Calculated change in volume per atom and distance to the site's neighbours of point defects in crystals that contain arsenic

For 10 point defects in crystals that contain arsenic, the change in volume per atom and distance to the site's neighbours were calculated with PBEsol using VASP 6.6.1, and the results are gathered in the following table.

| crystal | crystal structure | defect | change in volume (%) | mean distance to neighbours (Å) |
|---|---|---|---|---|
| AlIn5As4P2 | Pmm2 | Si-doped, cell of 24 atoms | −1.282 | 2.3889 |
| Y2AsBr3 | P4/mmm | Sn-doped, cell of 24 atoms | 2.377 | 3.0625 |
| Ga3As2P | Imm2 | S-doped, cell of 30 atoms | 1.258 | 2.4552 |
| GaIn2AsP2 | P3m1 | Cd-doped, cell of 36 atoms | −0.386 | 2.5251 |
| In4SbAs3 | Amm2 | 16.7% Sn | 2.553 | 2.7575 |
| In5Sb2As3 | R3m | 20% Pb | 4.198 | 2.7604 |
| In3AsP2 | I-4m2 | S-doped, cell of 30 atoms | 0.394 | 2.6291 |
| AlInAs2 | P-4m2 | Se-doped, cell of 32 atoms | 0.938 | 2.6469 |
| Cu2As | P4/nmm | 12.5% P | −1.113 | 2.4892 |
| Ga5As4P | R3m | Si-doped, cell of 40 atoms | 0.354 | 2.3823 |

On the whole, crystals with a larger distance to the site's neighbours also tend to have a larger change in volume per atom, although the tendency is not without exceptions. An exception can be seen in Cd-doped GaIn2AsP2 compared with S-doped Ga3As2P, since Cd-doped GaIn2AsP2 has a larger distance to the site's neighbours (2.5251 Å as opposed to 2.4552 Å) but a smaller change in volume per atom (−0.386 % as opposed to 1.258 %). A further exception is found for Cu2As with 12.5% P and Si-doped Ga5As4P. Of the two, Cu2As with 12.5% P has the larger distance to the site's neighbours (2.4892 Å against 2.3823 Å), yet its change in volume per atom of −1.113 % is smaller than the 0.354 % of Si-doped Ga5As4P.